Crystals that contain niobium: computed maximum zone-centre phonon frequency without LO shift, elastic constant C44 and Debye temperature

The table below lists the maximum zone-centre phonon frequency without LO shift, elastic constant C44 and Debye temperature of 11 crystals that contain niobium, all calculated with MACE-MPA-0 in MACE 0.3.16.

\begin{tabular}{lrrrr}
\hline
crystal & structure & max. phonon at Γ, no LO shift (cm⁻¹) & C44 (GPa) & elastic Debye temperature (K) \\
\hline
Nb2V2MoC5 & R-3m & 629 & 208.48 & 733 \\
NbV4N5 & R-3m & 460 & 129.17 & 613 \\
TiTaNbCo9 & P4mm & 272 & 140.66 & 469 \\
NbNi4 & I4/m & 220 & 117.72 & 445 \\
NbAl5Ir2 & I4/mmm & 344 & 91.05 & 441 \\
NbWMo2 & P4/mmm & 258 & 89.38 & 415 \\
Ti2TaNbCo8 & R3m & 356 & 65.11 & 403 \\
NbMo & R-3m & 239 & 8.56 & 366 \\
Nb6GaPb & Pm-3 & 133 & 58.23 & 324 \\
Nb3Co2Cu & P4/mmm & 196 & 69.39 & 312 \\
Nb2CuRu & P4/mmm & 176 & 60.00 & 307 \\
\hline
\end{tabular}

Where the Debye temperature is higher, the elastic constant C44 is mostly higher too. For NbMo and Nb3Co2Cu the tendency does not hold. With 366 K, the Debye temperature of NbMo is higher than the 312 K of Nb3Co2Cu, yet its elastic constant C44, 8.56 GPa, is lower than 69.39 GPa. Nb2V2MoC5 has the highest elastic constant C44 in the table, 208.48 GPa, and NbMo the lowest elastic constant C44, 8.56 GPa.